We ran HISS+SOC calculations in the unnamed plane-wave code on 7 films with (11-20) faces, and what you see in the table are the resulting electron affinity and band gap. Just so it's clear, the relaxation of the structures was done earlier, with HSE06.

| crystal | crystal structure | film | electron affinity (eV) | band gap (eV) |
|---|---|---|---|---|
| InBiO3(11-20) | R3c | 8.8 Å | 3.283 | 4.0 |
| BaNiF6(11-20) | R-3m | 7.3 Å | 6.429 | 5.1 |
| CdSnO3(11-20) | R3c | 5.5 Å | 4.405 | 3.2 |
| Hf2CN4(11-20) | P-3m1 | 8.8 Å | 2.502 | 3.5 |
| ScInSe2(11-20) | R3m | 7.6 Å | 3.856 | 1.4 |
| GaCdSbSe(11-20) | R3m | 10.8 Å | 3.656 | 1.9 |
| Zn4CdTeSe4(11-20) | R3m | 8.2 Å | 3.491 | 2.7 |

For band gap, the two ends are BaNiF6(11-20) at 5.1 eV and ScInSe2(11-20) at 1.4 eV. So here the electron affinity doesn't follow the band gap in any obvious way.